### Crystals that contain arsenic: density, mean nearest-neighbour distance and formation energy

Calculations with PET-MAD-S 1.6, run in UPET, provide the density, mean nearest-neighbour distance and formation energy of the 9 crystals that contain arsenic listed below. Mean atomic masses are fixed by the chemical formula and therefore require no calculation.

\begin{tabular}{lrrrrr}
\hline
crystal & structure & density (g/cm³) & mean nearest-neighbour distance (Å) & formation energy (eV/atom) & mean atomic mass (u) \\
\hline
Al3Ga2Sb4As & R3m & 4.7 & 2.60 & -0.297 & 78.2 \\
Al6GaAs6P & Imm2 & 3.7 & 2.44 & -0.605 & 50.9 \\
Zn3Al3Sb2AsSe3 & Cm & 4.6 & 2.48 & -0.594 & 69.4 \\
AlInAs2 & F-43m & 4.7 & 2.51 & -0.474 & 72.9 \\
GaB2As3 & Cmc2\_1 & 5.4 & 2.14 & -0.112 & 52.7 \\
BAs & wurtzite & 5.2 & 2.07 & -0.083 & 42.9 \\
SrZrAs2 & R-3m & 5.5 & 2.86 & -1.391 & 82.2 \\
CdAs & rock salt & 7.1 & 2.80 & 0.072 & 93.7 \\
Ga5As3N2 & Imm2 & 5.7 & 2.14 & -0.276 & 60.1 \\
\hline
\end{tabular}

Among the crystals in the table, SrZrAs2 has the largest mean nearest-neighbour distance, at 2.86 Å, while BAs has the smallest, at 2.07 Å. As a rule, those crystals whose mean atomic mass is higher also have a mean nearest-neighbour distance that is larger. Not every pair follows the trend. Ga5As3N2, whose mean atomic mass is higher than that of Al6GaAs6P (60.1 u versus 50.9 u), has a mean nearest-neighbour distance of 2.14 Å, which is smaller than the 2.44 Å found for Al6GaAs6P.

Not every crystal considered here is necessarily one that can be made, because calculations of this kind do not show this, and some exist only on paper.